We ran PBE calculations in VASP for 10 point defects in crystals that contain germanium. The table shows the resulting outward shift of the neighbours, maximum shift of a host atom and defect formation energy.

| crystal | crystal structure | defect | mean outward shift of neighbours (Å) | max. shift of a host atom (Å) | defect formation energy (eV) |
|---|---|---|---|---|---|
| GeO2 | P4_32_12 | Ge vacancy, cell of 23 atoms | −0.350 | 0.6 | 6.32 |
| Si3Ge | R3 | Si vacancy (site 3 of 5), cell of 23 atoms | −0.286 | 0.4 | 3.44 |
| Si13Ge | R3m | Si vacancy (site 3 of 13), cell of 41 atoms | −0.258 | 0.6 | 3.46 |
| Si3Ge3N8 | C2 | N vacancy (site 2 of 4), cell of 27 atoms | −0.089 | 0.2 | 3.02 |
| Hf4Ni4Si3Ge | P-43m | Ni-on-Hf antisite (site 1 of 2), cell of 24 atoms | −0.081 | 0.1 | 4.02 |
| Al2Ga2GeO8 | C2/m | Ge-on-Ga antisite, cell of 26 atoms | 0.029 | 0.1 | 2.42 |
| GeSb2Te3Se | – | Ge vacancy, sheet, cell of 27 atoms | 0.058 | 0.3 | 1.36 |
| Si3Ge2O10 | Imm2 | Ge-on-Si antisite (site 1 of 2), cell of 30 atoms | 0.073 | 0.5 | 3.52 |
| MgZnGe2O6 | R3 | Mg-on-Ge antisite (site 2 of 2), cell of 40 atoms | 0.122 | 0.3 | 2.00 |
| Si4GeC3 | P-43m | Si-on-C antisite, cell of 32 atoms | 0.315 | 0.3 | 0.58 |

Of all entries, the Si-on-C antisite in Si4GeC3 has the largest outward shift of the neighbours, 0.315 Å. The Ge vacancy in GeO2 has the smallest one, −0.350 Å. Crystals with a larger outward shift of the neighbours mostly have a lower defect formation energy. The tendency does not hold for the Ni-on-Hf antisite in Hf4Ni4Si3Ge compared with the Si vacancy in Si3Ge. The Ni-on-Hf antisite in Hf4Ni4Si3Ge has the larger outward shift of the neighbours, −0.081 Å against −0.286 Å. Its defect formation energy of 4.02 eV is still higher than the 3.44 eV of the Si vacancy in Si3Ge.

Defect energies are given for atoms exchanged with the pure elements. The defects themselves are neutral.